Calculated values of volume per atom and bulk modulus are given below for 11 crystals of space group P4/mmm that contain nitrogen. All calculations used PBEsol and were run in VASP.

<table>
<tr><th>crystal</th><th>volume per atom (Å³)</th><th>bulk modulus (GPa)</th></tr>
<tr><td>BaNa2IN</td><td>25.954</td><td>31.8</td></tr>
<tr><td>Sr2CaSbN</td><td>25.598</td><td>53.5</td></tr>
<tr><td>AgAu2N</td><td>18.975</td><td>107.5</td></tr>
<tr><td>Ca2MgAsN</td><td>18.874</td><td>72.5</td></tr>
<tr><td>ZrInN2</td><td>12.458</td><td>200.0</td></tr>
<tr><td>Zr2CN</td><td>12.276</td><td>253.8</td></tr>
<tr><td>Sc2InBN4</td><td>11.139</td><td>118.2</td></tr>
<tr><td>HfMoN2</td><td>10.643</td><td>320.0</td></tr>
<tr><td>NbWCN</td><td>10.438</td><td>356.8</td></tr>
<tr><td>Al3InN4</td><td>9.578</td><td>227.2</td></tr>
<tr><td>Al5InN6</td><td>9.169</td><td>234.9</td></tr>
</table>

At the top of the range for bulk modulus is NbWCN, with 356.8 GPa. At the bottom is BaNa2IN, with 31.8 GPa. A higher bulk modulus tends to go with a smaller volume per atom, although not in every case. Zr2CN and Al3InN4 are an exception: the bulk modulus of Zr2CN is higher (253.8 GPa against 227.2 GPa), but its volume per atom of 12.276 Å³ is larger than that of Al3InN4 (9.578 Å³). The comparison of HfMoN2 with Al5InN6 also runs counter to the pattern. The bulk modulus is higher for HfMoN2 (320.0 GPa against 234.9 GPa), whereas the volume per atom of HfMoN2 is larger (10.643 Å³ against 9.169 Å³). It should be borne in mind that some of these crystals exist only on paper, and the calculations do not establish whether all of them can be made.